What follows are calculated ionisation energy, band gap and electron affinity for 9 films with (110) faces that contain tellurium. I did the calculations in VASP 6.6.1 at the r2SCAN level.

```
crystal,crystal structure,film,ionisation energy (eV),band gap (eV),electron affinity (eV)
InCuTe2(110),I-42d,4.5 Å,4.944,1.2,3.7
AgInTe2(110),I-42d,9.1 Å,5.400,1.4,4.0
Mg3Te2Se(110),–,"12 Å, Se at the surface",4.694,1.1,3.6
Mg3Te2S(110),–,"12 Å, S at the surface",4.365,1.1,3.3
HgTe(110),zinc blende,11.5 Å,5.060,0.6,4.5
Cs2Te3(110),Cmc2_1,20.6 Å,4.115,0.9,3.2
HgCdTe2(110),Pmc2_1,4.0 Å,5.378,1.6,3.8
MgTe(110),–,"12 Å, Te at the surface",4.926,1.0,3.9
TiRuTe(110),half-Heusler,10.7 Å,4.087,0.4,3.7
```

I see a general trend: a larger electron affinity usually comes with a higher ionisation energy. TiRuTe(110) and Mg3Te2S(110) don't fit the trend. Although TiRuTe(110) has the larger electron affinity (3.7 eV versus 3.3 eV), its ionisation energy is lower: 4.087 eV against 4.365 eV. Of all the crystals here, AgInTe2(110) has the highest ionisation energy, 5.400 eV, and TiRuTe(110) the lowest ionisation energy, 4.087 eV.